Crystals of two elements: calculated Young's modulus, Grüneisen parameter and longitudinal speed of sound

For 12 crystals of two elements, Young's modulus, Grüneisen parameter and longitudinal speed of sound were computed using PET-OMAD-S in UPET, and the results are collected below.

| crystal | Young's modulus (GPa) | Grüneisen parameter at 300 K | longitudinal speed of sound (km/s) |
|---|---|---|---|
| SiGe5 (I-4m2) | 104.5 | 0.665 | 5.1 |
| K2Te (antifluorite) | 17.0 | 1.048 | 2.9 |
| HfBe (CsCl type) | 191.2 | 1.139 | 4.7 |
| V2Al (I4/mmm) | 160.3 | 1.158 | 6.6 |
| VMo3 (Fm-3m) | 222.3 | 1.449 | 6.1 |
| ScGa3 (Cu3Au type) | 100.2 | 1.883 | 4.5 |
| Ni3Sn (Cu3Au type) | 216.2 | 1.894 | 5.4 |
| Ta3Mo (Fm-3m) | 98.1 | 1.938 | 3.9 |
| AlCu (Pmmn) | 136.0 | 1.999 | 5.7 |
| CaCl2 (fluorite) | 39.6 | 2.123 | 4.9 |
| LuAl3 (Cu3Au type) | 127.3 | 2.345 | 4.8 |
| CuRh3 (Cu3Au type) | 270.9 | 2.381 | 5.7 |

The Young's modulus mostly follows the longitudinal speed of sound: the higher the one, the higher the other, with some exceptions. SiGe5 and HfBe go against this: SiGe5 has the higher longitudinal speed of sound (5.1 km/s against 4.7 km/s), yet its Young's modulus is lower, 104.5 GPa against 191.2 GPa. Of all entries, V2Al has the highest longitudinal speed of sound (6.6 km/s) and K2Te the lowest (2.9 km/s).